## Table of density of states near the Fermi level and maximum atomic spin moment for point defects in crystals that contain cobalt

The table below lists the density of states near the Fermi level and maximum atomic spin moment of 6 point defects in crystals that contain cobalt, which I calculated with SOGGA in VASP 6.6.1. Before these calculations, all structures had been relaxed with r2SCAN.

| crystal | crystal structure | defect | DOS within 0.4 eV of the Fermi level (states/eV per atom) | max. spin moment of an atom (μB) |
|---|---|---|---|---|
| MnCo2Ge | Heusler | Re-doped, cell of 32 atoms | 0.459 | 3.1 |
| Al5Co4Pt | P4/mmm | Co-on-Al antisite (site 3 of 3), cell of 40 atoms | 0.550 | 1.7 |
| In2CoAu2 | P3m1 | Ga-doped, cell of 30 atoms | 0.790 | 1.2 |
| Co | hcp | Ga-doped, cell of 36 atoms | 1.000 | 1.6 |
| Mn2GaCo | F-43m | Ge-doped, cell of 32 atoms | 1.084 | 3.1 |
| Fe3Co5Pd2 | P3m1 | 16.7% Al | 1.180 | 2.7 |

There is no consistent pattern linking density of states near the Fermi level to maximum atomic spin moment among these entries.